Collected here are 6 crystals of two elements together with their shear modulus and minimum direct gap, as calculated in VASP with PBE.

| crystal | structure | shear modulus (GPa) | minimum direct gap (eV) |
|---|---|---|---|
| GaP | Pa-3 | 54.46 | 0.19 |
| MgSe | rock salt | 41.73 | 2.40 |
| GeO2 | Fd-3m | 31.56 | 2.58 |
| CdS | wurtzite | 17.21 | 1.11 |
| CdSe | P6_3/mmc | 13.98 | 0.37 |
| K3P | P6_3/mmc | 6.06 | 0.29 |

Of the crystals in the table, GeO2 has the largest minimum direct gap, at 2.58 eV, while GaP has the smallest, at 0.19 eV. Sorting the crystals by minimum direct gap leaves their shear modulus without any recognisable pattern.